## Computed mean nearest-neighbour distance, density and maximum zone-centre phonon frequency without LO shift for a set of crystals of space group C2/m

We collect here the mean nearest-neighbour distance, density and maximum zone-centre phonon frequency without LO shift of 8 crystals of space group C2/m. Each value was computed with PET-OMat-S+D3(BJ) using UPET.

\begin{tabular}{lrrr}
\hline
crystal & mean nearest-neighbour distance (Å) & density (g/cm³) & max. phonon at Γ, no LO shift (cm⁻¹) \\
\hline
TiSn2S6 & 2.502 & 4.140 & 348 \\
Sn3Se4S2 & 2.657 & 5.484 & 294 \\
Ag2BiSbS4 & 2.742 & 6.666 & 257 \\
As2Se3 & 2.518 & 5.530 & 246 \\
HfSn2S6 & 2.561 & 5.017 & 332 \\
NbBiI8 & 2.850 & 5.615 & 208 \\
ScAuBr4 & 2.679 & 5.326 & 263 \\
Sc6AlInN8 & 2.170 & 4.899 & 649 \\
\hline
\end{tabular}

At 649 cm⁻¹, the maximum zone-centre phonon frequency without LO shift of Sc6AlInN8 is the highest in the set. At 208 cm⁻¹, that of NbBiI8 is the lowest. Crystals with a higher density tend to have a lower maximum zone-centre phonon frequency without LO shift. Sn3Se4S2 runs against this tendency when compared with ScAuBr4. Its density is higher, with 5.484 g/cm³ as opposed to 5.326 g/cm³. Its maximum zone-centre phonon frequency without LO shift, however, is higher, with 294 cm⁻¹ as opposed to 263 cm⁻¹.